Below are 7 crystals of space group P4/mmm that contain tungsten. For each, the transverse speed of sound, elastic constant C13, bulk modulus and elastic constant C44 are given. The values come from PBE calculations in VASP.

```
crystal	transverse speed of sound (km/s)	C13 (GPa)	bulk modulus (GPa)	C44 (GPa)
RhW	3.13	192	295.16	189.03
TaNb2AlW4	2.28	183	220.17	75.68
TaWC2	3.70	126	344.93	163.21
TiWC2	4.59	114	316.86	183.42
TiAl6W	4.19	53	125.44	99.47
HfWC2	3.76	114	300.81	175.58
CoRu2W	3.43	240	298.71	214.22
```

The transverse speed of sound and the elastic constant C13 tend to move in opposite directions. A higher transverse speed of sound usually comes with a lower elastic constant C13. An exception: CoRu2W has a higher transverse speed of sound than TaNb2AlW4 (3.43 km/s against 2.28 km/s). Its elastic constant C13 is higher all the same (240 GPa against 183 GPa).